A table of electron affinity and band gap for films that contain carbon

What we had here were 10 films that contain carbon, and for each of them we calculated the electron affinity and band gap with LDA, using CP2K. All the crystal structures had been relaxed beforehand with PBE, and those were the structures the calculations used.

<table>
<tr><th>crystal</th><th>crystal structure</th><th>film</th><th>electron affinity (eV)</th><th>band gap (eV)</th></tr>
<tr><td>In2CS(11-20)</td><td>R3m</td><td>7.7 Å</td><td>4.7</td><td>0.5</td></tr>
<tr><td>Si3C(11-20)</td><td>P3m1</td><td>6.8 Å</td><td>4.6</td><td>0.2</td></tr>
<tr><td>TiSiC2(10-10)</td><td>P6_3mc</td><td>11.2 Å</td><td>4.6</td><td>0.5</td></tr>
<tr><td>SiGe2C3(010)</td><td>Cm</td><td>9.6 Å</td><td>4.6</td><td>0.2</td></tr>
<tr><td>Si3Ge5C2(010)</td><td>Cm</td><td>7.3 Å</td><td>4.5</td><td>0.3</td></tr>
<tr><td>Al4TeC2S(11-20)</td><td>–</td><td>7 Å, S at the surface</td><td>4.1</td><td>1.0</td></tr>
<tr><td>Si3Ge3Sn2C2(010)</td><td>Cm</td><td>3.8 Å</td><td>4.1</td><td>0.8</td></tr>
<tr><td>Al2CS(11-20)</td><td>R3m</td><td>10.4 Å</td><td>4.0</td><td>0.8</td></tr>
<tr><td>SiC(110)</td><td>zinc blende</td><td>6.2 Å, H-capped</td><td>2.6</td><td>2.5</td></tr>
<tr><td>Na4ZrCO6(100)</td><td>C2</td><td>4.7 Å</td><td>1.9</td><td>2.4</td></tr>
</table>

In2CS(11-20) stood out with the largest electron affinity of the set, 4.7 eV, and Na4ZrCO6(100) with the smallest electron affinity, 1.9 eV. As a tendency rather than a strict rule, the crystals with the larger electron affinities had the smaller band gaps. In2CS(11-20) and Si3C(11-20) were among the cases that broke the trend. With 4.7 eV, In2CS(11-20) had an electron affinity that was larger than the 4.6 eV of Si3C(11-20), and still its band gap of 0.5 eV was larger than the 0.2 eV of Si3C(11-20).